# Minimum direct gaps for a set of crystals that contain oxygen

Given: the minimum direct gaps of 8 crystals that contain oxygen, as calculated with PW91 in ABINIT. The geometries come from an earlier relaxation with another method, PBE. The mean atomic mass needs no calculation of the crystal. The formula gives it.

| crystal | minimum direct gap (eV) | mean atomic mass (u) |
|---|---|---|
| SrZrO3 (R3m) | 3.82 | 45.37 |
| GeO2 (Cc) | 3.35 | 34.88 |
| MgO2 (R-3m) | 2.34 | 18.77 |
| SrNbAsO6 (P312) | 2.33 | 39.05 |
| Ba2ZrTiO6 (Fm-3m) | 2.32 | 50.97 |
| Cs6Cl4O (R-3c) | 2.06 | 86.84 |
| Cs6I4O (R-3c) | 1.93 | 120.10 |
| HfGeO4 (Cmmm) | 1.51 | 52.52 |

Where the minimum direct gap is larger, the mean atomic mass tends to be lower. SrZrO3 breaks this tendency: its minimum direct gap is larger than that of MgO2 (3.82 eV against 2.34 eV), yet its mean atomic mass is higher (45.37 u against 18.77 u). Of these, SrZrO3 has the largest minimum direct gap (3.82 eV) and HfGeO4 the smallest minimum direct gap (1.51 eV).